Values of densities of states near the Fermi level for 10 crystals that contain silicon. They were calculated in FLEUR MaX-R8.1 with LDA (VWN). Structures were relaxed with PBEsol before these calculations. The column for mean atomic mass is not computed. It is taken from the chemical formula. Makeability is not shown here. Some entries are crystals that exist only on paper.

| crystal | DOS within 0.2 eV of the Fermi level (states/eV per atom) | mean atomic mass (u) |
|---|---|---|
| CaSi2 (CdI2 type) | 0.20 | 32.08 |
| Co3NiSi3Ge (Pm) | 0.41 | 49.05 |
| Co5Si3Ge2 (P2/m) | 0.73 | 52.42 |
| Ni2SiGe (Pmc2_1) | 0.28 | 54.53 |
| Ti3Co3SiGe2 (P-6) | 0.78 | 54.86 |
| GaCu6Si (Pmm2) | 0.27 | 59.89 |
| LaZn3Si2 (P6/mmm) | 0.45 | 65.20 |
| IrRuSiGe (P4mm) | 0.47 | 98.50 |
| HfSi (Pnma) | 0.23 | 103.29 |
| IrSi (Pnma) | 0.41 | 110.15 |

In this table, mean atomic mass and density of states near the Fermi level show no clear relation. Density of states near the Fermi level ranges from 0.20 states/eV per atom for CaSi2 to 0.78 states/eV per atom for Ti3Co3SiGe2. Crystals that contain cobalt number 3. On average their density of states near the Fermi level is 0.64 states/eV per atom. For the remaining crystals it is 0.33 states/eV per atom.